### Crystals of two elements: Fermi velocity and density of states near the Fermi level

For this report, the Fermi velocity and density of states near the Fermi level of 16 crystals of two elements were calculated with PBE using FLEUR MaX-R8.1, and the results are collected in the following table. Before these calculations, the structures of the crystals had been relaxed with a different method, LDA.

| crystal | mean Fermi velocity (×10⁵ m/s) | DOS within 0.2 eV of the Fermi level (states/eV per atom) |
|---|---|---|
| Li2H (CdI2 type) | 6.6 | 0.183 |
| Ag3Au (Cu3Au type) | 10.9 | 0.255 |
| NbC (rock salt) | 8.3 | 0.352 |
| GaSi (I-4m2) | 12.0 | 0.406 |
| GaSi (zinc blende) | 7.8 | 0.564 |
| WAs (I4_1md) | 4.2 | 0.613 |
| FeO (rock salt) | 3.2 | 0.643 |
| LaGe2 (P6/mmm) | 5.2 | 0.710 |
| AlRu (CsCl type) | 5.7 | 0.769 |
| MnFe3 (P4/mmm) | 2.6 | 0.987 |
| MnFe3 (P-6m2) | 3.3 | 1.146 |
| NiPd (R-3m) | 3.0 | 1.496 |
| NiPt (P4/mmm) | 3.3 | 1.508 |
| MnFe3 (Cmmm) | 3.0 | 1.629 |
| LuY (WC type) | 3.1 | 1.690 |
| YSc (WC type) | 2.6 | 1.855 |

The density of states near the Fermi level ranges from 0.183 states/eV per atom for Li2H, which has the lowest density of states near the Fermi level, up to 1.855 states/eV per atom for YSc, which has the highest density of states near the Fermi level. In most cases, the crystals with a higher density of states near the Fermi level are the ones whose Fermi velocity is lower, so the two properties tend to change in opposite directions. An example that breaks the trend is LuY, whose density of states near the Fermi level of 1.690 states/eV per atom is higher than the 0.987 states/eV per atom of MnFe3 (P4/mmm), but whose Fermi velocity of 3.1 ×10⁵ m/s is higher than the 2.6 ×10⁵ m/s of MnFe3 (P4/mmm).